The 10 crystals that contain cerium in this table are compared by maximum atomic spin moments. The calculations used PBE and were run in GPAW. The mean atomic mass is obtained from the formula alone and is not an outcome of the calculations.

| crystal | mean atomic mass (u) | max. spin moment of an atom (μB) |
|---|---|---|
| CeFeSi (P4/nmm) | 74.68 | 0.216 |
| CeAsS (P4/nmm) | 82.37 | 0.587 |
| CeAsO (P4/nmm) | 77.01 | 0.594 |
| LaCeZn17 (R3m) | 73.18 | 0.623 |
| CeAu4Si2 (Cmmm) | 140.60 | 0.634 |
| LaCeCu2Sn2 (P-3m1) | 107.26 | 0.651 |
| LaCeAl2Si2 (Imm2) | 64.86 | 0.706 |
| CeVO4 (I4_1/amd) | 42.51 | 0.717 |
| CeIn2As2 (P-3m1) | 103.92 | 0.905 |
| Ce2Br3Cl3 (Pm) | 78.29 | 0.953 |

Of the crystals listed, Ce2Br3Cl3 has the largest maximum atomic spin moment, 0.953 μB, and CeFeSi has the smallest, 0.216 μB. Sorted by mean atomic mass, the crystals show no systematic order in maximum atomic spin moment. Of the crystals in the table, 3 contain silicon. Their mean maximum atomic spin moment is 0.519 μB, against 0.719 μB for the remaining crystals. Compare CeAsO and Ce2Br3Cl3. Their mean atomic masses, 77.01 u and 78.29 u, are close, while their maximum atomic spin moments, 0.594 μB and 0.953 μB, differ markedly.